### Distance to the site's neighbours and change in volume per atom calculated for point defects in crystals that contain boron

The table contains 8 point defects in crystals that contain boron together with their distance to the site's neighbours and change in volume per atom, which were calculated with PET-MAD-S 1.6 in UPET.

<table>
<tr><th>crystal</th><th>crystal structure</th><th>defect</th><th>mean distance to neighbours (Å)</th><th>change in volume (%)</th></tr>
<tr><td>MgSi2B2</td><td>Pnnm</td><td>25% N</td><td>1.6803</td><td>-8.0</td></tr>
<tr><td>ThTiB4</td><td>Cmmm</td><td>12.5% C</td><td>1.8434</td><td>-2.6</td></tr>
<tr><td>InBP2</td><td>R3m</td><td>Si-doped, cell of 28 atoms</td><td>1.9580</td><td>-1.1</td></tr>
<tr><td>W3MoB8</td><td>P3m1</td><td>3.12% O</td><td>2.0516</td><td>0.8</td></tr>
<tr><td>Al4GaB3P8</td><td>Cm</td><td>6.25% Si</td><td>2.2358</td><td>0.5</td></tr>
<tr><td>GaBP2</td><td>P-4m2</td><td>25% Cd</td><td>2.3973</td><td>2.4</td></tr>
<tr><td>AlB2Sb3</td><td>Imm2</td><td>Zn-doped, cell of 30 atoms</td><td>2.5459</td><td>2.8</td></tr>
<tr><td>CaB6</td><td>Pm-3m</td><td>Sr-doped, cell of 28 atoms</td><td>3.0507</td><td>1.1</td></tr>
</table>

At the top end, the distance to the site's neighbours of Sr-doped CaB6 was 3.0507 Å. At the bottom end was MgSi2B2 with 25% N, with a distance to the site's neighbours of 1.6803 Å. Crystals with a larger change in volume per atom tended to have a larger distance to the site's neighbours as well. An exception to this was W3MoB8 with 3.12% O: its change in volume per atom (0.8 %) was larger than that of Al4GaB3P8 with 6.25% Si (0.5 %), but its distance to the site's neighbours (2.0516 Å) was smaller than that of Al4GaB3P8 with 6.25% Si (2.2358 Å).